Computed change in volume per atom and substitution energy: gallium-doped crystals

Each row of the table below is one of 6 gallium-doped crystals. The columns give the change in volume per atom and substitution energy, which we calculated with PBEsol in VASP.

| crystal | crystal structure | defect | change in volume (%) | substitution energy (eV) |
|---|---|---|---|---|
| Mg4ZnO5 | R-3m | Ga-doped, cell of 40 atoms | 1.313 | 1.4 |
| ZrCo2Si2 | I4/mmm | Ga-doped, cell of 25 atoms | 0.897 | 1.3 |
| MgZnO2 | Amm2 | Ga-doped, cell of 24 atoms | 2.059 | 0.9 |
| Al2Pt | antifluorite | Ga-doped, cell of 24 atoms | 0.044 | 0.4 |
| CdSnAs2 | R-3m | Ga-doped, cell of 28 atoms | −1.401 | 0.2 |
| CaSi2 | R-3m | Ga-doped, cell of 24 atoms | 0.746 | −0.1 |

- Looking down the change in volume per atom column, we found the largest value for Ga-doped MgZnO2 (2.059 %) and the smallest for Ga-doped CdSnAs2 (−1.401 %).
- Next we compared the substitution energy with the change in volume per atom. Crystals with a higher substitution energy mostly had a larger change in volume per atom as well, though not in every case.
- The trend did not hold for every pair. Ga-doped Mg4ZnO5 had the higher substitution energy (1.4 eV against 0.9 eV), yet its change in volume per atom (1.313 %) was smaller than that of Ga-doped MgZnO2 (2.059 %).

The defects we considered were neutral. Their energies referred to atoms exchanged with the pure elements.